**On the band gaps of crystals that contain barium**

The band gaps of 10 crystals that contain barium were calculated with HSEsol by means of VASP. The values are reported in the table below. All calculations were performed on structures that had been relaxed with PBE beforehand. Unlike the other quantities, the mean atomic mass follows from the formula and is not a calculated result.

| crystal | structure | band gap (eV) | mean atomic mass (u) |
|---|---|---|---|
| BaSrTi2O6 | Pmm2 | 3.2 | 41.67 |
| Ba2SrTi3O9 | Pm | 3.6 | 43.32 |
| BaSnF6 | R-3 | 7.2 | 46.25 |
| Ba2ZrTiO6 | P4mm | 3.8 | 50.97 |
| Ba3Ti2SnO9 | Cm | 4.0 | 51.36 |
| Ba3HfTi2O9 | P4mm | 3.0 | 55.35 |
| Ba2HfTiO6 | Amm2 | 4.3 | 59.70 |
| Ba2TiPbO6 | P4/mmm | 1.6 | 62.57 |
| Ba2CdOsO6 | Fm-3m | 0.0 | 67.33 |
| BaSrHf2O6 | P4/mmm | 5.0 | 67.79 |

No clear relation between the mean atomic mass and the band gap can be discerned in this table.